Band gaps for crystals that contain cadmium

For 11 crystals that contain cadmium, the band gaps below were calculated with MS2 using VASP. The crystal structures were relaxed beforehand with PBEsol. The formula, not the calculation, gives the mean atomic mass.

| crystal | band gap (eV) | mean atomic mass (u) |
|---|---|---|
| Zn4CdS5 (P3m1) | 1.867 | 53.42 |
| ZnCd4S5 (Cm) | 1.624 | 67.53 |
| CdHg4S5 (R3m) | 0.000 | 107.51 |
| CdHgSeS (P3m1) | 0.146 | 106.01 |
| ZnGa4CdO8 (F-43m) | 2.150 | 41.76 |
| CdSO4 (Pmn2_1) | 3.736 | 34.74 |
| CdCu2SiSe4 (Pmn2_1) | 0.765 | 72.93 |
| ZnCd4Se3S2 (Cm) | 1.153 | 81.61 |
| CdPbTe2 (P4/mmm) | 0.000 | 143.70 |
| Cd4SeS3 (P-43m) | 1.310 | 78.10 |
| CdRe6GeC2 (P4/mmm) | 0.000 | 132.63 |

A larger band gap tends to go with a lower mean atomic mass. The tendency fails for ZnCd4Se3S2 compared with CdCu2SiSe4: band gap 1.153 eV against 0.765 eV, yet mean atomic mass 81.61 u against 72.93 u, so its mean atomic mass is higher despite its larger band gap.